Using VASP at the LDA level, I obtained the density, formation energy and mean nearest-neighbour distance of 12 crystals of space group Pmma, as listed below. The column of mean atomic mass needs no calculation, since the formula determines it.

| crystal | mean atomic mass (u) | density (g/cm³) | formation energy (eV/atom) | mean nearest-neighbour distance (Å) |
|---|---|---|---|---|
| AlCu | 45 | 5.954 | -0.202 | 2.536 |
| HfTi3Si4 | 54 | 6.207 | -0.593 | 2.610 |
| TiTaSi4 | 57 | 6.698 | -0.511 | 2.486 |
| Zr3HfSi4 | 71 | 6.865 | -0.617 | 2.712 |
| ZrTaSi4 | 64 | 6.967 | -0.542 | 2.531 |
| ZrTiGe2 | 71 | 7.012 | -0.601 | 2.680 |
| ZnCu | 64 | 8.989 | -0.105 | 2.500 |
| ZrTiPb2 | 138 | 10.706 | -0.109 | 2.920 |
| ZrHfV2W2 | 123 | 12.383 | -0.103 | 2.735 |
| ZrHfNb2W2 | 137 | 12.443 | -0.047 | 2.823 |
| ZrHfPb2 | 171 | 12.637 | -0.143 | 2.963 |
| CoW | 121 | 16.244 | -0.032 | 2.550 |

In most cases, the crystal with the higher mean atomic mass also has the higher density. The tendency does not hold for ZrTiPb2 and CoW: although the mean atomic mass of ZrTiPb2 (138 u) is higher than that of CoW (121 u), the density of ZrTiPb2 (10.706 g/cm³) is lower than that of CoW (16.244 g/cm³). More room per atom makes ZrTiPb2 the less dense crystal, even with its heavier atoms: the volume per atom is 21.462 Å³ for ZrTiPb2 and 12.409 Å³ for CoW. Comparing Zr3HfSi4 with ZnCu gives another exception: although Zr3HfSi4 has the higher mean atomic mass, 71 u against 64 u, its density (6.865 g/cm³) is lower than that of ZnCu (8.989 g/cm³). The volume per atom explains this. For Zr3HfSi4 it is 17.068 Å³, for ZnCu only 11.908 Å³, which outweighs the heavier atoms of Zr3HfSi4 and makes Zr3HfSi4 the less dense crystal. Split into two groups, the table gives a mean density of 13.690 g/cm³ for the 3 crystals that contain tungsten and 8.004 g/cm³ for all others. Among these crystals, the density of CoW is highest, at 16.244 g/cm³, while that of AlCu is lowest, at 5.954 g/cm³. With LDA, volumes usually come out slightly smaller than measured, which makes the densities slightly too high.